The following table gives mean nearest-neighbour distance and band gap for 13 crystals that contain chlorine. The values were obtained with PBE, as implemented in Quantum ESPRESSO 7.5.

```
crystal,structure,mean nearest-neighbour distance (Å),band gap (eV)
Li6HgCl8,Fm-3m,2.6296,2.440
RbMgCl3,P6_3/mmc,2.7347,4.905
Na6CdCl8,Fm-3m,2.7696,4.086
CaCdAsCl,P-6m2,2.7254,0.000
CsKCl2,P4/mmm,3.3893,4.605
La2Te2BrCl,P2_1/c,3.1465,0.782
Li3AuCl4,I4/mmm,2.5787,0.000
K3BrCl2,P-6m2,3.2301,4.317
Hg2PCl,R3m,2.5759,0.000
CuBiCl4,Cmmm,2.6247,0.938
Cs2Au2Br3Cl3,Fmm2,2.7081,0.877
CsCl,rock salt,3.5344,4.851
Li2NCl,P-6m2,2.1341,0.000
```

The band gap hardly distinguishes RbMgCl3 from CsCl, at 4.905 eV and 4.851 eV. The mean nearest-neighbour distance, at 2.7347 Å and 3.5344 Å, does. As a tendency, the mean nearest-neighbour distance is larger for the crystals with a larger band gap. Li6HgCl8 does not follow this tendency: its band gap is larger than that of La2Te2BrCl (2.440 eV compared with 0.782 eV), yet its mean nearest-neighbour distance is smaller (2.6296 Å compared with 3.1465 Å).

Measured band gaps are usually larger than those calculated with PBE.